### Table of change in volume per atom and distance to the site's neighbours: barium-doped crystals

Each row below is one of 7 barium-doped crystals, with its change in volume per atom and distance to the site's neighbours as calculated by the chgnet package using CHGNet 0.3.0.

\begin{tabular}{lrrrr}
\hline
crystal & crystal structure & defect & change in volume (\%) & mean distance to neighbours (Å) \\
\hline
K5Sr2Sb3 & I4/mmm & Ba-doped, cell of 30 atoms & 1.3 & 3.931 \\
LaRh2B2C & I4/mmm & Ba-doped, cell of 30 atoms & 1.0 & 2.890 \\
KLaTi2O6 & P4/mmm & Ba-doped, cell of 40 atoms & 1.0 & 2.863 \\
SrCeO3 & P3m1 & Ba-doped, cell of 30 atoms & 1.9 & 2.774 \\
LaYO3 & P-3m1 & Ba-doped, cell of 30 atoms & 4.4 & 2.752 \\
Y2Si2O7 & P2\_1/m & Ba-doped, cell of 44 atoms & 1.6 & 2.716 \\
K2NiO2 & I4/mmm & Ba-doped, −1\% biaxial strain in the (001) plane, cell of 25 atoms & 0.1 & 2.674 \\
\hline
\end{tabular}

Among the crystals in the table, Ba-doped K5Sr2Sb3 has the largest distance to the site's neighbours at 3.931 Å, and Ba-doped K2NiO2 has the smallest at 2.674 Å. If you compare distance to the site's neighbours with change in volume per atom row by row, no consistent trend shows up. If you split the table, the 3 crystals that contain potassium come to a mean distance to the site's neighbours of 3.156 Å, compared with 2.783 Å for the rest.